We calculated the density and volume per atom of 17 crystals that contain tin. The calculations used SevenNet-0 and were run in SevenNet. The mean atomic mass is not a result of the calculations. It follows from the formula.

```
crystal             mean atomic mass (u)  density (g/cm³)  volume per atom (Å³)
Si4GeSnO12 (C222)                  27.54            2.914                15.694
Mg5SnO6 (Cm)                       28.02            3.463                13.436
SnC2O6 (C2)                        26.53            4.228                10.419
CdSnP2 (Amm2)                      73.27            4.592                26.493
Cu2SnS3 (Cc)                       57.00            4.629                20.446
Si3SnO8 (C2/m)                     27.58            5.050                 9.069
SiSn7 (P3m1)                      107.38            5.219                34.164
BaTi2SnO7 (Imma)                   42.16            5.458                12.828
Sn4Se3S (Pm-3m)                    92.98            5.695                27.109
ZrSn3C4 (P-43m)                    61.92            6.241                16.476
Sc2Ni2Sn (P4/mbm)                  65.20            6.312                17.153
TlAuSnF6 (P3m1)                    70.45            7.069                16.548
MgNi2Sn (Heusler)                  65.10            7.419                14.571
Hf2GeSnO8 (Immm)                   56.36            7.850                11.922
ZrHfSnPbO6 (F-43m)                 69.16            7.884                14.566
Cu5AuSn2 (Amm2)                    94.02           10.155                15.373
MnAu2Sn (Heusler)                 141.90           12.353                19.074
```

In general, a higher mean atomic mass goes with a larger volume per atom. Compare Cu5AuSn2 with Cu2SnS3. The mean atomic mass is 94.02 u for Cu5AuSn2 and 57.00 u for Cu2SnS3. The volume per atom is 15.373 Å³ for Cu5AuSn2 and 20.446 Å³ for Cu2SnS3, so it is smaller for the crystal with the higher mean atomic mass. The 7 crystals that contain oxygen have a mean volume per atom of 12.562 Å³. The others have a mean of 20.741 Å³.